### Band gap, volume per atom and effective electron mass of crystals that contain aluminium

Here we list band gap, volume per atom and effective electron mass for 11 crystals that contain aluminium. The calculations used PBE and were run in VASP. The column for mean atomic mass is taken from the formula. No calculation was needed for it.

\begin{tabular}{lrrrr}
\hline
crystal & band gap (eV) & mean atomic mass (u) & volume per atom (Å³) & electron mass (mₑ) \\
\hline
YAl3P4 (Cm) & 1.58 & 36.72 & 23.28 & 0.6 \\
Zn4AlInO7 (P6\_3/mmc) & 1.21 & 39.64 & 12.01 & 0.2 \\
Lu2AlGa2N5 (I4mm) & 0.64 & 58.64 & 11.30 & 0.2 \\
Al2SbAs (Pmm2) & 0.64 & 62.66 & 26.74 & 0.1 \\
BaAlSiH (P3m1) & 0.72 & 48.35 & 21.15 & 0.3 \\
Al2In3P5 (Imm2) & 1.18 & 55.33 & 24.00 & 0.1 \\
TaNbAl2O8 (C2/m) & 1.60 & 37.98 & 10.60 & 0.9 \\
Al4Sb3P (Pmm2) & 0.62 & 63.02 & 27.59 & 0.2 \\
YAlN2 (Ima2) & 1.46 & 35.98 & 14.36 & 0.3 \\
Al2InAsP2 (P3m1) & 0.82 & 50.94 & 23.48 & 0.4 \\
Hf2VAlO8 (I-4) & 1.70 & 46.91 & 10.41 & 2.8 \\
\hline
\end{tabular}

The largest band gap belongs to Hf2VAlO8 (1.70 eV). The smallest band gap belongs to Al4Sb3P (0.62 eV). Crystals with a higher mean atomic mass mostly have a smaller band gap. There are exceptions. One exception is Hf2VAlO8. It has a higher mean atomic mass than YAlN2 (46.91 u against 35.98 u), but its band gap is larger (1.70 eV against 1.46 eV). Of the crystals listed, 3 contain oxygen. On average their band gap is 1.50 eV. The other crystals average 0.96 eV. Measured band gaps are usually larger than those calculated with PBE.